# Summary of net spin moments per atom for crystals that contain germanium

For 8 crystals that contain germanium, the net spin moments per atom were calculated with r2SCAN in GPAW. The results are given in the following table. The calculations were performed on structures that had been relaxed beforehand with PBEsol. The mean atomic mass listed in the table is obtained from the formula and not from the calculations.

\begin{tabular}{lrr}
\hline
crystal & mean atomic mass (u) & net moment per atom (μB) \\
\hline
FeCo2Ge (Heusler) & 62 & 1.50 \\
CoGe (CsCl type) & 66 & 0.46 \\
Fe3Ge (Cu3Au type) & 60 & 1.87 \\
FeGe2 (I4/mcm) & 67 & 0.49 \\
CoWGe (P-62m) & 105 & 0.50 \\
Co3W3SiGe2 (P-62m) & 100 & 0.47 \\
Co5Ni3SiGe3 (P3m1) & 60 & 0.36 \\
FeGe (P6/mmm) & 64 & 1.00 \\
\hline
\end{tabular}

Comparing mean atomic mass with net spin moment per atom across the table does not reveal a consistent trend.